The table lists the distance to the site's neighbours and maximum gap near the Fermi level of 6 point defects in crystals that contain tungsten, calculated with PBE in VASP.

| crystal | crystal structure | defect | mean distance to neighbours (Å) | max. gap near the Fermi level (eV) |
|---|---|---|---|---|
| WSBr | F-43m | 25% Te | 2.821 | 0.29 |
| WO3 | P4/nmm | 12.5% Ta | 1.948 | 0.90 |
| TiWBi2O8 | C2 | 12.5% N | 2.002 | 1.17 |
| WS2 | – | 12.5% As, sheet | 2.586 | 1.52 |
| BaCaW2O8 | I-4 | N-doped, cell of 24 atoms | 1.866 | 2.69 |
| CaWO4 | I4_1/a | Mo-doped, cell of 24 atoms | 1.789 | 3.64 |

As a tendency, crystals with a larger distance to the site's neighbours showed a smaller maximum gap near the Fermi level. This did not hold for WS2 with 12.5% As and WO3 with 12.5% Ta. WS2 with 12.5% As had a larger distance to the site's neighbours (2.586 Å, against 1.948 Å for WO3 with 12.5% Ta), and yet its maximum gap near the Fermi level was larger: 1.52 eV against 0.90 eV. For distance to the site's neighbours, the extremes were WSBr with 25% Te at 2.821 Å and Mo-doped CaWO4 at 1.789 Å.